Minimum direct gap and formation energy of crystals of four elements

The table below lists the minimum direct gap and formation energy of 19 crystals of four elements, all calculated with PBEsol in VASP.

| crystal | structure | minimum direct gap (eV) | formation energy (eV/atom) |
|---|---|---|---|
| GaIn5As2P4 | P1 | 0.4 | -0.2160 |
| AlGa2AsN4 | Pm | 0.9 | -0.3955 |
| Zn3HgPbS5 | R3m | 1.0 | -0.5278 |
| LuCuAsI | P3m1 | 1.1 | -0.5506 |
| Li3VTe3S | R3m | 1.2 | -0.6867 |
| YSc2Al3N6 | P3m1 | 1.3 | -1.5592 |
| SnBN2Cl | I-4m2 | 1.3 | -0.3017 |
| ScNbPb2O6 | P4/mmm | 1.4 | -2.3545 |
| Si2GeSnS8 | P2 | 1.9 | -0.4691 |
| Rb2LuAgI6 | Fm-3m | 2.2 | -1.3328 |
| MgVPO6 | Cm | 2.2 | -2.4135 |
| CsRbTiCl6 | F-43m | 2.2 | -1.8964 |
| BaZrGa2O6 | P4/mmm | 2.2 | -2.3365 |
| CaLaScO4 | I4mm | 2.3 | -2.8303 |
| TiWH2O6 | R3 | 2.5 | -1.8957 |
| Na2AlBSe4 | I-4 | 2.5 | -0.7380 |
| Hg3PClO4 | P2_13 | 2.6 | -1.1945 |
| Sr2MgWO6 | I4/m | 3.0 | -2.8693 |
| La3ScAl2O9 | Cmmm | 3.2 | -3.4444 |

Of the crystals listed, GaIn5As2P4 has the highest formation energy, at -0.2160 eV/atom, whilst La3ScAl2O9 has the lowest, at -3.4444 eV/atom. By and large, the minimum direct gap falls as the formation energy rises. Crystals whose formation energy is higher tend to have a minimum direct gap that is smaller. Na2AlBSe4 goes against this: its formation energy is higher than that of ScNbPb2O6 (-0.7380 eV/atom against -2.3545 eV/atom), yet its minimum direct gap is larger (2.5 eV against 1.4 eV). Hg3PClO4 and MgVPO6 also break the pattern. Although Hg3PClO4 has a higher formation energy than MgVPO6 (-1.1945 eV/atom and -2.4135 eV/atom respectively), its minimum direct gap is larger: 2.6 eV, compared with 2.2 eV.